Computed density and volume per atom for a set of crystals with the zinc-blende structure

For 11 crystals with the zinc-blende structure, the density and volume per atom were calculated with PBE in VASP 6.6.1, and the table gathers the results. Mean atomic masses are fixed by the formula alone and are not outputs of the calculations.

```
crystal,mean atomic mass (u),density (g/cm³),volume per atom (Å³)
KCl,37.3,1.40,44.25
NaCl,29.2,1.59,30.57
LiCl,21.2,1.68,20.91
CaCo,49.5,2.55,32.19
SiSe,53.5,3.07,28.94
CuCl,49.5,4.10,20.03
MnSb,88.3,4.97,29.52
ZnH,33.2,5.01,10.99
NiO,37.3,5.50,11.27
TlB,107.6,8.65,20.66
HfC,95.3,9.88,16.01
```

Crystals with a higher density tend to have a smaller volume per atom. The rule does not hold for every pair. MnSb has a higher density than LiCl (4.97 g/cm³ against 1.68 g/cm³), yet a larger volume per atom (29.52 Å³ against 20.91 Å³). Although MnSb has the larger volume per atom, it is denser than LiCl. Its mean atomic mass of 88.3 u, against 21.2 u for LiCl, accounts for this fully, since density is mean atomic mass over volume per atom.